Each of the 8 point defects in crystals that contain carbon in the table has been treated with GFN1-xTB in tblite, and the change in volume per atom and maximum gap near the Fermi level given there are the results of these calculations.

| crystal | crystal structure | defect | change in volume (%) | max. gap near the Fermi level (eV) |
|---|---|---|---|---|
| SiC7 | P-42m | B-doped, +0.8% biaxial strain in the (001) plane, cell of 32 atoms | 0.54 | 3.74 |
| Si7SnC8 | F-43m | 12.5% As | 8.17 | 0.54 |
| Si5SnC6 | P31m | P-doped, cell of 36 atoms | 3.43 | 2.47 |
| Si4SnC5 | I-4m2 | P-doped, cell of 50 atoms | 1.97 | 1.83 |
| GeC | P3m1 | Ga-doped, cell of 30 atoms | 0.61 | 2.90 |
| C | P6_3/mmc | N-doped, cell of 48 atoms | 0.63 | 4.53 |
| SiC | R-3m | As-doped, cell of 28 atoms | -0.17 | 0.90 |
| Ge3C5 | P-43m | Si-doped, cell of 64 atoms | -0.32 | 2.36 |

Across these crystals, maximum gap near the Fermi level and change in volume per atom appear to vary independently of one another. The largest change in volume per atom in the table, 8.17 %, belongs to Si7SnC8 with 12.5% As, whereas Si-doped Ge3C5 has the smallest, -0.32 %. A mean change in volume per atom of 4.52 % holds for the 3 crystals that contain tin, and one of 0.26 % for all other entries.